The density and volume per atom shown in the table for 12 crystals of two elements are not measured but computed, using PET-OMAD-S as implemented in UPET 0.3.1. The mean atomic mass requires no calculation of the crystal at all, since it follows from the formula.

```
crystal    structure  density (g/cm³)  mean atomic mass (u)  volume per atom (Å³)
AlGa            Pnma              4.5                    48                  17.7
RuC2            Pmmn              7.2                    42                   9.6
Re3W            Pmma             20.6                   186                  15.0
Cu2Pt         P2_1/m             14.0                   107                  12.7
NiAu3     Cu3Au type             17.6                   162                  15.3
Mo3Sb2          R-3m              9.3                   106                  19.0
Ta2N            R-3m             15.9                   125                  13.1
SnP             I4mm              5.8                    75                  21.6
NaS      zinc blende              1.5                    28                  30.3
ZrAl2         P6/mmm              4.5                    48                  17.7
TiAl            Pnma              3.9                    37                  15.9
TiTa           P-3m1             10.9                   114                  17.5
```

The table suggests that the density follows the mean atomic mass in the same direction, so that a higher mean atomic mass generally goes along with a higher density. AlGa and RuC2 run against this tendency. AlGa has the higher mean atomic mass (48 u against 42 u), while its density of 4.5 g/cm³ is lower than the 7.2 g/cm³ of RuC2. Although the atoms of AlGa are heavier than those of RuC2, AlGa has the lower density. What decides the matter is the volume per atom, which is 17.7 Å³ for AlGa and 9.6 Å³ for RuC2. Because density is the mean atomic mass divided by this volume, the roomier arrangement wins out. Re3W stands out with a density of 20.6 g/cm³, the highest in the table, while the density of NaS, at 1.5 g/cm³, is the lowest. Averaged over the 3 crystals that contain aluminium, the density comes to 4.3 g/cm³. The remaining crystals give a mean of 11.4 g/cm³.